Films with (010) faces that contain sulfur, mean nearest-neighbour distance and electron affinity from calculation

For 17 films with (010) faces that contain sulfur, mean nearest-neighbour distance and electron affinity were computed at the PBEsol level using the unnamed code and are summarized in the table.

```
crystal           crystal structure    film  mean nearest-neighbour distance (Å)  electron affinity (eV)
Pb3Se2S(010)                   Immm  12.1 Å                                 2.83                    3.54
Pb3SeS2(010)                   Immm  12.0 Å                                 2.78                    3.43
Mg2SnS3(010)                   Immm   8.2 Å                                 2.61                    3.36
Na2In3AgS6(010)                C2/m  17.0 Å                                 2.57                    3.80
CdSbS2Br(010)                  C2/m   3.9 Å                                 2.51                    3.87
In3BiS6(010)                 P2_1/m   5.8 Å                                 2.45                    4.89
CaZrS3(010)                    Pnma   3.7 Å                                 2.45                    4.08
InAgS2(010)                  Pna2_1   8.2 Å                                 2.43                    4.62
Mg5Se2S3(010)                    Cm   8.2 Å                                 2.42                    3.35
Mg2CdSeS2(010)               Cmc2_1   7.1 Å                                 2.42                    3.77
Mg2Zn4Te3S3(010)                 Cm   6.2 Å                                 2.37                    3.41
Zn5TeSe2S2(010)                Imm2   8.0 Å                                 2.36                    3.71
Zn2SeS(010)                      Cm   5.8 Å                                 2.30                    3.72
PdSeS(010)                   Pca2_1  11.7 Å                                 2.27                    4.42
Cu2GeS3(010)                   Imm2   5.5 Å                                 2.20                    4.88
KCSN(010)                      Pbcm  16.4 Å                                 1.72                    1.91
PbSO3(010)                   P2_1/m   5.3 Å                                 1.71                    2.92
```

Mean nearest-neighbour distance varies independently of electron affinity across the listed crystals, as far as the table shows. The electron affinity ranges from 1.91 eV for KCSN(010) to 4.89 eV for In3BiS6(010).